# Table of crystals of space group P4/mmm with their bulk modulus and volume per atom

The table below lists the bulk modulus and volume per atom of 19 crystals of space group P4/mmm, all calculated with MACE-MPA-0 in MACE 0.3.16.

```json
[
  {"crystal": "La2YAl3O9", "bulk modulus (GPa)": 196.26, "volume per atom (Å³)": 10.83},
  {"crystal": "Ce2AlRuO6", "bulk modulus (GPa)": 197.00, "volume per atom (Å³)": 11.57},
  {"crystal": "LaYGa2O6", "bulk modulus (GPa)": 187.15, "volume per atom (Å³)": 11.66},
  {"crystal": "KTa2AgO6", "bulk modulus (GPa)": 186.32, "volume per atom (Å³)": 12.97},
  {"crystal": "MnCo2Ni2Pt2Ru", "bulk modulus (GPa)": 209.90, "volume per atom (Å³)": 13.07},
  {"crystal": "K2TaNbO6", "bulk modulus (GPa)": 167.03, "volume per atom (Å³)": 13.22},
  {"crystal": "Al2RhIr", "bulk modulus (GPa)": 230.51, "volume per atom (Å³)": 13.57},
  {"crystal": "Re3MoO12", "bulk modulus (GPa)": 210.83, "volume per atom (Å³)": 13.79},
  {"crystal": "Ni3RuSi8", "bulk modulus (GPa)": 167.31, "volume per atom (Å³)": 13.86},
  {"crystal": "Zn2NiAu", "bulk modulus (GPa)": 128.17, "volume per atom (Å³)": 14.12},
  {"crystal": "SrMgO2", "bulk modulus (GPa)": 101.90, "volume per atom (Å³)": 14.40},
  {"crystal": "TiRu2Mo", "bulk modulus (GPa)": 260.63, "volume per atom (Å³)": 14.52},
  {"crystal": "Ba4ZrHf2TiO12", "bulk modulus (GPa)": 158.34, "volume per atom (Å³)": 14.56},
  {"crystal": "Ba2Hf3PbO9", "bulk modulus (GPa)": 165.53, "volume per atom (Å³)": 14.71},
  {"crystal": "FeAg", "bulk modulus (GPa)": 131.28, "volume per atom (Å³)": 15.05},
  {"crystal": "Ba2ScBiO6", "bulk modulus (GPa)": 106.60, "volume per atom (Å³)": 15.51},
  {"crystal": "LiAlAg2", "bulk modulus (GPa)": 63.42, "volume per atom (Å³)": 16.09},
  {"crystal": "TiCdPd2", "bulk modulus (GPa)": 104.44, "volume per atom (Å³)": 17.03},
  {"crystal": "In2ICl", "bulk modulus (GPa)": 17.82, "volume per atom (Å³)": 39.62}
]
```

Going up in bulk modulus, the volume per atom mostly goes down: a higher bulk modulus tends to come with a smaller volume per atom. TiRu2Mo and KTa2AgO6 go against it. The bulk modulus of TiRu2Mo is higher than that of KTa2AgO6 (260.63 GPa and 186.32 GPa), but the volume per atom of TiRu2Mo is larger: 14.52 Å³ compared with 12.97 Å³. The 4 crystals that contain ruthenium have a mean bulk modulus of 208.71 GPa. The rest come to 143.71 GPa. The bulk modulus ranges from 17.82 GPa for In2ICl up to 260.63 GPa for TiRu2Mo.